# Crystals of space group Im-3m: lattice parameter a, Grüneisen parameter and heat capacity at 300 K

The table below gives the lattice parameter a, Grüneisen parameter and heat capacity at 300 K of 10 crystals of space group Im-3m, calculated with PBEsol in VASP.

| crystal | a (Å) | Grüneisen parameter at 300 K | isobaric heat capacity at 300 K (J/(K·mol of atoms)) |
|---|---|---|---|
| Ti4Be3Ru | 5.926 | 1.4 | 21.2 |
| Al4NiOs3 | 5.942 | 1.9 | 22.9 |
| ZnAl3Rh4 | 5.941 | 1.9 | 22.9 |
| Al4Ni3Rh | 5.799 | 2.0 | 23.1 |
| ScTi3Ru4 | 6.146 | 1.7 | 23.2 |
| Sc3AlIr4 | 6.277 | 1.8 | 23.3 |
| Zn3AlRh4 | 5.946 | 2.0 | 23.9 |
| Al4NiPt3 | 6.041 | 3.1 | 24.3 |
| LiSc3Pd4 | 6.415 | 2.0 | 24.5 |
| Mg4AgAu3 | 6.518 | 2.3 | 24.7 |

There is a general tendency for the heat capacity at 300 K to be higher where the lattice parameter a is larger, although the pattern is not strict. One departure from the trend involves ScTi3Ru4 and Zn3AlRh4. The lattice parameter a is 6.146 Å for ScTi3Ru4 and 5.946 Å for Zn3AlRh4, whereas the heat capacity at 300 K is 23.2 J/(K·mol of atoms) and 23.9 J/(K·mol of atoms) respectively, so the heat capacity at 300 K of ScTi3Ru4 is lower despite its larger lattice parameter a. At 24.7 J/(K·mol of atoms), the heat capacity at 300 K of Mg4AgAu3 exceeds that of every other entry, and at 21.2 J/(K·mol of atoms), the heat capacity at 300 K of Ti4Be3Ru is below all the rest.